Calculations with r2SCAN in VASP yielded the work function and density of states near the Fermi level of 9 films that contain copper, which are listed below. Prior to these calculations, the geometries were relaxed with PBEsol.

| crystal | crystal structure | film | work function (eV) | DOS within 0.2 eV of the Fermi level (states/eV per atom) |
|---|---|---|---|---|
| Al2CuRu(110) | Cmme | 4.3 Å | 4.7 | 0.464 |
| CoCu2(001) | I4/mmm | 22.0 Å | 4.5 | 0.659 |
| MgAl2Cu(001) | Cmcm | 14.2 Å | 4.3 | 0.323 |
| Al3Cu2(101) | I4/mmm | 8.2 Å | 4.4 | 0.341 |
| Co2NiCu2(001) | Immm | 12.4 Å | 4.2 | 0.878 |
| LaAl3Cu(100) | I4mm | 4.3 Å | 4.0 | 0.611 |
| ZnCuSe2(11-20) | R3m | 7.8 Å | 5.8 | 0.531 |
| CoNiCuRu(100) | I-4m2 | 7.1 Å | 5.0 | 1.458 |
| HfCu2P2(10-11) | P-3m1 | 8.6 Å | 5.4 | 0.406 |

We find no systematic dependence of the density of states near the Fermi level on the work function among these crystals. For the 3 crystals that contain cobalt, the mean density of states near the Fermi level amounts to 0.998 states/eV per atom. The remaining crystals average 0.446 states/eV per atom.